The table gives Debye temperature, Young's modulus, longitudinal speed of sound and Poisson's ratio of 6 crystals of space group Cm. These are calculated values, obtained with PET-OMat-S+D3(BJ) in UPET.

```
crystal,elastic Debye temperature (K),Young's modulus (GPa),longitudinal speed of sound (km/s),Poisson's ratio
GaIn5As6,241,68,4.1,0.297
Mg2ZnAl3Sb3Te3,235,55,4.2,0.306
RbKSe3,168,25,2.8,0.268
MnZnTe2,164,33,3.4,0.374
MnCdTe2,143,28,3.2,0.391
MnHgTe2,134,29,2.9,0.378
```

Sorting by Poisson's ratio roughly reverses the order by Debye temperature. A higher Poisson's ratio mostly means a lower Debye temperature. Compare GaIn5As6 and RbKSe3. Poisson's ratio: 0.297 and 0.268. Debye temperature: 241 K and 168 K. So GaIn5As6 has the higher Poisson's ratio but the higher Debye temperature. The Debye temperature decreases step by step down the group: MnZnTe2 164 K, MnCdTe2 143 K, MnHgTe2 134 K.